Calculated densities of states near the Fermi level of crystals of two elements

We calculate the densities of states near the Fermi level of 14 crystals of two elements with PBEsol, using CP2K 2026.2, and collect the values in the table below. Before these calculations, the crystal structures are relaxed with PBE. Unlike the other values, the mean atomic mass follows from the formula and requires no calculation.

```json
[
  {"crystal": "NbV2", "structure": "P-3m1", "mean atomic mass (u)": 64.9, "DOS within 0.2 eV of the Fermi level (states/eV per atom)": 1.641},
  {"crystal": "V3Si", "structure": "Pm-3n", "mean atomic mass (u)": 45.2, "DOS within 0.2 eV of the Fermi level (states/eV per atom)": 1.520},
  {"crystal": "V3Sn", "structure": "Pm-3n", "mean atomic mass (u)": 67.9, "DOS within 0.2 eV of the Fermi level (states/eV per atom)": 1.510},
  {"crystal": "V3Ge", "structure": "Pm-3n", "mean atomic mass (u)": 56.4, "DOS within 0.2 eV of the Fermi level (states/eV per atom)": 1.495},
  {"crystal": "AuPt3", "structure": "Cu3Au type", "mean atomic mass (u)": 195.6, "DOS within 0.2 eV of the Fermi level (states/eV per atom)": 1.113},
  {"crystal": "Fe5Ni3", "structure": "Cmmm", "mean atomic mass (u)": 56.9, "DOS within 0.2 eV of the Fermi level (states/eV per atom)": 0.776},
  {"crystal": "NbNi3", "structure": "Pmmn", "mean atomic mass (u)": 67.2, "DOS within 0.2 eV of the Fermi level (states/eV per atom)": 0.677},
  {"crystal": "Al4In", "structure": "I4/mmm", "mean atomic mass (u)": 44.5, "DOS within 0.2 eV of the Fermi level (states/eV per atom)": 0.430},
  {"crystal": "WAs2", "structure": "C2/m", "mean atomic mass (u)": 111.2, "DOS within 0.2 eV of the Fermi level (states/eV per atom)": 0.413},
  {"crystal": "NiCu5", "structure": "C2/m", "mean atomic mass (u)": 62.7, "DOS within 0.2 eV of the Fermi level (states/eV per atom)": 0.403},
  {"crystal": "NbW2", "structure": "I4/mmm", "mean atomic mass (u)": 153.5, "DOS within 0.2 eV of the Fermi level (states/eV per atom)": 0.396},
  {"crystal": "NiSi", "structure": "Pnma", "mean atomic mass (u)": 43.4, "DOS within 0.2 eV of the Fermi level (states/eV per atom)": 0.288},
  {"crystal": "InCu2", "structure": "P6_3/mmc", "mean atomic mass (u)": 80.6, "DOS within 0.2 eV of the Fermi level (states/eV per atom)": 0.196},
  {"crystal": "WSi2", "structure": "I4/mmm", "mean atomic mass (u)": 80.0, "DOS within 0.2 eV of the Fermi level (states/eV per atom)": 0.092}
]
```

The table shows no clear relation between the mean atomic mass and the density of states near the Fermi level.